Each row below is one of 10 crystals that contain silicon, with its maximum zone-centre phonon frequency without LO shift and volume per atom as calculated by SevenNet using SevenNet-0.

```
crystal     structure  max. phonon at Γ, no LO shift (cm⁻¹)  volume per atom (Å³)
HfSi2GeO8       I-4m2                                  1026                10.357
Ni3Si      Cu3Au type                                   280                10.681
SiC              R-3m                                   998                10.689
Co4Si3Ge           R3                                   396                11.248
VW3Si8           Immm                                   367                13.495
Ni4PtSi10        R-3m                                   358                13.868
TiSiO4          F-43m                                  1060                20.888
CaAl2Si2        P-3m1                                   345                21.343
Si2Ge           P-3m1                                   393                21.344
SnSiO4           R-3m                                  1159                22.851
```

- The maximum zone-centre phonon frequency without LO shift spans from 280 cm⁻¹ for Ni3Si up to 1159 cm⁻¹ for SnSiO4.
- Knowing the maximum zone-centre phonon frequency without LO shift of a crystal here tells you little about its volume per atom.
- The 3 crystals that contain oxygen have a mean maximum zone-centre phonon frequency without LO shift of 1082 cm⁻¹. The others average 448 cm⁻¹.
- Although Co4Si3Ge and Si2Ge match closely in maximum zone-centre phonon frequency without LO shift, at 396 cm⁻¹ and 393 cm⁻¹, they differ clearly in volume per atom, at 11.248 Å³ and 21.344 Å³.